Computed distance to the site's neighbours and change in volume per atom across point defects in crystals that contain tin

The table below lists the distance to the site's neighbours and change in volume per atom of 14 point defects in crystals that contain tin, all calculated with PBE in VASP.

| crystal | crystal structure | defect | mean distance to neighbours (Å) | change in volume (%) |
|---|---|---|---|---|
| HfSi2SnO8 | I-4m2 | 12.5% In | 1.99 | 3.438 |
| LiAg2Sn | Heusler | 12.5% Cd | 2.97 | 2.291 |
| Cd4SiSnO8 | F-43m | 12.5% In | 2.26 | 0.499 |
| Ca2Sn | Pnma | Sr-doped, cell of 24 atoms | 3.28 | 0.491 |
| SiGeSn | P3m1 | Al-doped, cell of 36 atoms | 2.53 | −0.189 |
| SiGeSn2 | Pmm2 | 6.25% As | 2.66 | −0.597 |
| CuAg2Sn | Pmm2 | 12.5% As | 2.90 | −0.739 |
| SiGe4Sn3 | P-43m | 25% P | 2.60 | −0.877 |
| Au5Sn | R32 | Ge-doped, cell of 24 atoms | 2.95 | −1.071 |
| Si3Sn | Cm | 11.1% Al | 2.50 | −1.326 |
| PtSnSe | P2_13 | P-doped, cell of 24 atoms | 2.45 | −1.829 |
| K2Sn2O3 | R-3m | Sb-doped, cell of 28 atoms | 2.01 | −1.923 |
| Sn2SbCl | R-3m | S-doped, cell of 28 atoms | 2.97 | −2.363 |
| MgSnP2 | P3m1 | C-doped, cell of 36 atoms | 2.27 | −2.728 |

The distance to the site's neighbours does not follow the change in volume per atom in any obvious way here. Cd4SiSnO8 with 12.5% In and Sr-doped Ca2Sn have nearly the same change in volume per atom (0.499 % and 0.491 %), but their values of distance to the site's neighbours differ clearly: 2.26 Å against 3.28 Å. Splitting the table helps here: crystals that contain oxygen (3 of them) average 2.09 Å in distance to the site's neighbours, the remaining ones 2.73 Å. The largest distance to the site's neighbours belongs to Sr-doped Ca2Sn and the smallest distance to the site's neighbours to HfSi2SnO8 with 12.5% In, with 3.28 Å and 1.99 Å respectively.